A comparison of density and band gap in crystals that contain sodium

Using VASP with PBE, the density and band gap were calculated for 8 crystals that contain sodium, and the results are collected in the table below.

| crystal | density (g/cm³) | band gap (eV) |
|---|---|---|
| K2NaScF6 (Fm-3m) | 2.711 | 6.8 |
| NaLiSb2F12 (R-3m) | 3.010 | 4.7 |
| NaAuC2N2 (R-3) | 4.076 | 1.8 |
| NaLaTeSe (R3m) | 4.791 | 1.7 |
| CsNa2S3 (Amm2) | 2.455 | 1.3 |
| NaSi (I4_1/acd) | 1.320 | 0.8 |
| NaO3 (I4/mcm) | 2.305 | 0.0 |
| NaLi3 (Fm-3m) | 0.745 | 0.0 |

The density ranges from 0.745 g/cm³ for NaLi3 up to 4.791 g/cm³ for NaLaTeSe. When the crystals are compared, those with a higher density usually also show a larger band gap, though there may be exceptions. NaLaTeSe and K2NaScF6 go against this tendency. NaLaTeSe has the higher density of the two (4.791 g/cm³ against 2.711 g/cm³), but its band gap (1.7 eV) is smaller than that of K2NaScF6 (6.8 eV). It is common for PBE to give slightly too large volumes, and as a result slightly too low densities.